This section reports the bulk modulus and density of 8 crystals of four elements. The values were computed at the PET-OMat-S level using UPET 0.3.1.

| crystal | bulk modulus (GPa) | density (g/cm³) |
|---|---|---|
| TaNbRhRu5 (Pmm2) | 250.98 | 12.370 |
| ZrTaCo4Si4 (Cmmm) | 188.39 | 7.833 |
| Ta3NbSi4C8 (I-4m2) | 186.72 | 7.052 |
| Al3NiCuPt (P4mm) | 148.41 | 8.247 |
| Zr6SiSnB (P-62m) | 116.74 | 6.575 |
| AlGa8InAs10 (P-4) | 58.01 | 4.943 |
| BaFeAgAs2 (I-4m2) | 44.18 | 6.435 |
| NaLi2AgCl4 (R3m) | 30.04 | 2.989 |

The density and the bulk modulus tend to increase together. Al3NiCuPt and ZrTaCo4Si4 run against this tendency. Al3NiCuPt has the higher density (8.247 g/cm³ against 7.833 g/cm³), yet its bulk modulus is lower (148.41 GPa against 188.39 GPa).